## Computed net spin moments per atom of crystals that contain iron

The following net spin moments per atom of 10 crystals that contain iron were calculated with VASP at the HSEsol level. The crystal structures were relaxed beforehand with PBEsol. The mean atomic mass is not a calculated result but follows from the formula.

```
crystal,net moment per atom (μB),mean atomic mass (u)
FeCuO2 (C2/m),0.000,37.85
NaFeS2 (P4_12_12),0.000,35.74
FeCN2 (Cmcm),0.000,23.97
TiFe2BiO6 (R3),0.100,46.45
FeHO2 (Pmn2_1),0.250,22.21
AlFeBi2O6 (R-3),0.500,59.68
Sc2AlFeO6 (R-3),0.500,26.87
MgFeF4 (Cmmm),0.667,26.02
TiFeO3 (R-3),0.800,30.34
FeSe (NiAs type),1.746,67.41
```

Sorting by mean atomic mass does not bring the net spin moments per atom into any clear order.